### Formation energy and mean nearest-neighbour distance for crystals that contain nitrogen

This table holds calculated formation energy and mean nearest-neighbour distance of 6 crystals that contain nitrogen. Method: PET-MAD-S 1.6, program: UPET 0.3.1.

<table>
<tr><th>crystal</th><th>structure</th><th>formation energy (eV/atom)</th><th>mean nearest-neighbour distance (Å)</th></tr>
<tr><td>Mg4SiGe2SnN8</td><td>P1</td><td>−0.841</td><td>1.89</td></tr>
<tr><td>TiNb3N4</td><td>Pm-3m</td><td>−1.342</td><td>2.19</td></tr>
<tr><td>YSc6AlN8</td><td>Fm-3m</td><td>−2.040</td><td>2.20</td></tr>
<tr><td>AlGaAsN</td><td>Pmm2</td><td>−0.473</td><td>2.10</td></tr>
<tr><td>TiTa2CN2</td><td>Amm2</td><td>−1.117</td><td>2.06</td></tr>
<tr><td>InBSbN</td><td>Cm</td><td>0.340</td><td>1.77</td></tr>
</table>

InBSbN has the highest formation energy in the table, 0.340 eV/atom, and YSc6AlN8 the lowest, −2.040 eV/atom. Where the formation energy is higher, the mean nearest-neighbour distance is usually smaller. Compare AlGaAsN and Mg4SiGe2SnN8: the formation energy is higher for AlGaAsN (−0.473 eV/atom, against −0.841 eV/atom), but the mean nearest-neighbour distance is larger (2.10 Å, against 1.89 Å).